### A table of minimum direct gaps for crystals that contain oxygen

Here we look at 12 crystals that contain oxygen. Their minimum direct gaps, given in the table, come from calculations with rev-vdW-DF2 carried out in Quantum ESPRESSO 7.5. Only the mean atomic mass does not stem from the calculations, since the formula already determines it.

```
crystal             minimum direct gap (eV)  mean atomic mass (u)
Pb3SeO6 (Cmcm)                        1.764                 79.66
MgGe2SnO4 (I4mm)                      1.574                 44.03
ZnSnO2 (R-3m)                         0.738                 54.02
ZnSnO2 (P2_1/m)                       1.456                 54.02
BaPbO2 (Pma2)                         1.751                 94.13
NbPb2SbO6 (Pmm2)                      1.156                 72.51
Zn2Ge3Pb3O8 (P4mm)                    0.646                 68.64
PdSeO3 (P2_1/m)                       1.355                 46.68
Sn2PbO3 (P4/nmm)                      1.441                 82.10
TaSn2SbO6 (Pmm2)                      1.187                 63.61
GeSnO2 (P2_1/m)                       1.911                 55.83
CdSnO2 (Imma)                         0.996                 65.78
```

The minimum direct gap is largest for GeSnO2, at 1.911 eV, and smallest for Zn2Ge3Pb3O8, at 0.646 eV. If we compare the minimum direct gap with the mean atomic mass, no clear pattern emerges from these crystals.

These results say nothing about whether each crystal can be made in practice, and a few of them exist so far only on paper.